# Densities computed for crystals that contain nitrogen

Using VASP at the PBE level, we obtain the densities for 19 crystals that contain nitrogen. The table below summarizes them. The column of mean atomic masses follows from the formulas and owes nothing to the calculations.

| crystal | structure | mean atomic mass (u) | density (g/cm³) |
|---|---|---|---|
| B3N | R3m | 11.61 | 2.8 |
| BN | Pm-3n | 12.41 | 2.8 |
| Al3BN2 | P4mm | 19.96 | 2.1 |
| CaSi2N2 | Immm | 24.85 | 2.7 |
| YAl3N4 | P-43m | 28.23 | 3.8 |
| ScTi3N3 | Pm-3m | 32.94 | 4.8 |
| Sc2GaN3 | P-3m1 | 33.61 | 5.1 |
| Ga3N4 | I4/mmm | 37.89 | 5.8 |
| Al3Ga3N2 | P4/mmm | 39.77 | 3.4 |
| Be2WN3 | C2/m | 40.65 | 7.7 |
| LaAl3N2 | P-6m2 | 41.31 | 2.5 |
| Ti5WN6 | P-3m1 | 42.27 | 7.2 |
| Y5AlN6 | P4/mmm | 46.30 | 5.5 |
| Ga8In4N11 | P1 | 50.92 | 6.2 |
| YNbN2 | P4/mmm | 52.46 | 7.0 |
| Ga4SbN3 | Pmm2 | 55.33 | 6.1 |
| Ge3N | Cu3Au type | 57.97 | 6.1 |
| Sr3InN3 | P6_3/m | 59.96 | 4.8 |
| TaN2 | I4/mcm | 69.65 | 12.6 |

The density spans a range from 2.1 g/cm³ for Al3BN2 to 12.6 g/cm³ for TaN2. Crystals with a higher mean atomic mass mostly have a higher density as well.

Sr3InN3 and Be2WN3 depart from the trend. With a mean atomic mass of 59.96 u, Sr3InN3 exceeds Be2WN3 (40.65 u), yet the density of Sr3InN3, 4.8 g/cm³, is lower than that of Be2WN3, 7.7 g/cm³. The lower density of Sr3InN3 compared with Be2WN3 comes from the space its atoms fill. With a volume per atom of 20.9 Å³ against 8.7 Å³, Sr3InN3 falls below Be2WN3 in density despite its heavier atoms. Another exception involves LaAl3N2 and YAl3N4. Although LaAl3N2 has the higher mean atomic mass of the two, 41.31 u compared with 28.23 u, its density (2.5 g/cm³) is lower than that of YAl3N4 (3.8 g/cm³). Although the atoms of LaAl3N2 weigh more than those of YAl3N4, LaAl3N2 has the lower density. Its atoms occupy more space, 27.6 Å³ against 12.4 Å³, and this outweighs their greater mass. The mean density is 2.6 g/cm³ among the 3 crystals that contain boron and 5.7 g/cm³ among the others. A near match in mean atomic mass between Be2WN3 (40.65 u) and LaAl3N2 (41.31 u) does not carry over to the density, which is 7.7 g/cm³ for the one and 2.5 g/cm³ for the other.